**Table of volumes per atom for crystals of three elements**

This table collects calculated volumes per atom for 17 crystals of three elements, obtained with PET-MAD-S 1.6 in UPET. The mean atomic mass is not a calculated result but follows from the formula.

<table>
<tr><th>crystal</th><th>structure</th><th>volume per atom (Å³)</th><th>mean atomic mass (u)</th></tr>
<tr><td>Mg6Se5S</td><td>P3m1</td><td>25.744</td><td>47.7</td></tr>
<tr><td>GaAuS2</td><td>C2/m</td><td>18.187</td><td>82.7</td></tr>
<tr><td>Hf3NbN4</td><td>C2/m</td><td>11.472</td><td>85.6</td></tr>
<tr><td>TiVC2</td><td>P-4m2</td><td>12.280</td><td>30.7</td></tr>
<tr><td>Si2SnO6</td><td>C2</td><td>14.256</td><td>30.1</td></tr>
<tr><td>Mg4SiGe</td><td>R-3m</td><td>21.297</td><td>33.0</td></tr>
<tr><td>LiMgSn</td><td>half-Heusler</td><td>22.047</td><td>50.0</td></tr>
<tr><td>Na5Br2Cl3</td><td>C2/m</td><td>23.712</td><td>38.1</td></tr>
<tr><td>K2Hf2O5</td><td>Pnna</td><td>15.003</td><td>57.2</td></tr>
<tr><td>SrTiO3</td><td>Imma</td><td>11.907</td><td>36.7</td></tr>
<tr><td>LiZnPd2</td><td>Heusler</td><td>13.479</td><td>71.3</td></tr>
<tr><td>ZrTaN2</td><td>P-6m2</td><td>11.198</td><td>75.0</td></tr>
<tr><td>YPdBi</td><td>half-Heusler</td><td>24.890</td><td>134.8</td></tr>
<tr><td>Ga2B3As5</td><td>R3m</td><td>17.055</td><td>54.6</td></tr>
<tr><td>Al2CoNi</td><td>Pmm2</td><td>12.024</td><td>42.9</td></tr>
<tr><td>Mo2AsP3</td><td>Cm</td><td>15.392</td><td>60.0</td></tr>
<tr><td>CdHgS2</td><td>Pna2_1</td><td>25.799</td><td>94.3</td></tr>
</table>

Of all entries, CdHgS2 has the largest volume per atom, 25.799 Å³, and ZrTaN2 the smallest, 11.198 Å³. Sorting by volume per atom gives no clear order in mean atomic mass. With 25.744 Å³ and 25.799 Å³, the volume per atom of Mg6Se5S and CdHgS2 is almost equal. Their mean atomic mass differs clearly, 47.7 u for Mg6Se5S and 94.3 u for CdHgS2.